The table lists 11 crystals that contain sodium with their band gap and volume per atom. All values were calculated with PBE in the unnamed code.

| crystal | structure | band gap (eV) | volume per atom (Å³) |
|---|---|---|---|
| Na2HF | P-6m2 | 3.20 | 13.6 |
| K2NaBCl6 | P4/mmm | 2.60 | 26.3 |
| NaSrYWO6 | F-43m | 2.53 | 14.3 |
| NaYS2 | R-3m | 2.32 | 23.0 |
| Na3TeF | Pm-3m | 2.09 | 21.2 |
| NaAu | P6/mmm | 0.40 | 29.8 |
| Na3CoMo | Pm-3m | 0.00 | 39.9 |
| Na4Au | I422 | 0.00 | 31.5 |
| NaY3 | I4/mmm | 0.00 | 32.5 |
| Na3Zn2N | P6/mmm | 0.00 | 19.8 |
| Na4I | Pm-3m | 0.00 | 44.7 |

Crystals with a larger volume per atom mostly have a smaller band gap. There are exceptions. Among the departures from this tendency is K2NaBCl6. Its volume per atom of 26.3 Å³ exceeds the 19.8 Å³ of Na3Zn2N, whereas its band gap (2.60 eV) is larger than the 0.00 eV found for Na3Zn2N.